Films that contain iron, calculated density of states near the Fermi level and net spin moment per atom

We calculated density of states near the Fermi level and net spin moment per atom for 9 films that contain iron with PBE, using Quantum ESPRESSO 7.5. The table gives the results.

```
crystal	crystal structure	film	DOS within 0.2 eV of the Fermi level (states/eV per atom)	net moment per atom (μB)
TiFe2Mo(110)	P4/mmm	6.3 Å	0.911	0.090
MgFeB4(11-20)	P6/mmm	7.5 Å	0.415	0.150
TiFeSb4(100)	I422	6.6 Å	0.855	0.274
YFe2B2(100)	I4/mmm	7.2 Å	0.608	0.558
Fe2W3(110)	–	11 Å, Fe at the surface	0.870	0.950
Fe2NiPt3(001)	P2/m	6.6 Å	1.112	1.383
Fe2TeSe(11-20)	P-6m2	8.0 Å	1.335	1.754
Fe2CoNi(100)	I-4m2	7.0 Å	1.055	2.015
Fe3Co2Ni(010)	Cmmm	17.5 Å	0.940	2.096
```

In most cases, the density of states near the Fermi level increases as the net spin moment per atom does. An exception: the net spin moment per atom of YFe2B2(100) is larger than that of TiFe2Mo(110) (0.558 μB against 0.090 μB), whereas its density of states near the Fermi level is lower (0.608 states/eV per atom against 0.911 states/eV per atom). The density of states near the Fermi level is highest for Fe2TeSe(11-20), at 1.335 states/eV per atom, and lowest for MgFeB4(11-20), at 0.415 states/eV per atom.